# Density, minimum optical phonon frequency, bulk modulus and formation energy of crystals that contain carbon

The table below lists density, minimum optical phonon frequency, bulk modulus and formation energy for 12 crystals that contain carbon, calculated with PET-OMAD-S in UPET 0.3.1.

\begin{tabular}{lrrrrr}
\hline
crystal & structure & density (g/cm³) & min. optical phonon at Γ (cm⁻¹) & bulk modulus (GPa) & formation energy (eV/atom) \\
\hline
ZnSnSeC & I2\_12\_12\_1 & 6.0 & 93 & 82.75 & 0.27 \\
Si3Ge4Sn2C & Imm2 & 4.9 & 27 & 77.66 & 0.26 \\
Ta2WMo2C5 & P3m1 & 12.5 & 81 & 310.50 & -0.26 \\
TaV3C4 & Cmmm & 8.5 & -68 & 285.83 & -0.54 \\
Sc2PC2 & I4/mmm & 3.9 & -296 & 147.32 & -0.54 \\
TaNbC2 & P4/nmm & 11.3 & 102 & 290.22 & -0.66 \\
TiMoCN & P4/mmm & 7.2 & 123 & 262.48 & -0.76 \\
ZrTa4C5 & Immm & 12.9 & 85 & 288.08 & -0.77 \\
TiTaNbC3 & I4mm & 9.3 & 146 & 276.00 & -0.80 \\
Ti5NbAl2C4 & P3m1 & 4.8 & 72 & 155.23 & -0.81 \\
HfTa2C3 & I4/mmm & 14.1 & 127 & 280.82 & -0.82 \\
Hf4CN2 & Cmme & 13.5 & 65 & 211.47 & -1.45 \\
\hline
\end{tabular}

Of all entries, Ta2WMo2C5 shows the highest bulk modulus (310.50 GPa) and Si3Ge4Sn2C the lowest (77.66 GPa). In most pairs of crystals, the one with the higher density also has the higher bulk modulus. For Hf4CN2 and TaV3C4 the order is different: Hf4CN2 has the higher density (13.5 g/cm³ versus 8.5 g/cm³), while its bulk modulus (211.47 GPa) is lower than that of TaV3C4 (285.83 GPa). HfTa2C3 and Ta2WMo2C5 form another exception: HfTa2C3 has the higher density (14.1 g/cm³ against 12.5 g/cm³), yet its bulk modulus, 280.82 GPa, is lower than the 310.50 GPa of Ta2WMo2C5. Averaged over the 6 crystals that contain tantalum, the bulk modulus is 288.57 GPa. For the rest it is 156.15 GPa. When the table shows a phonon frequency below zero, it should be read as imaginary. That points to a structure that is not stable as it stands in this form.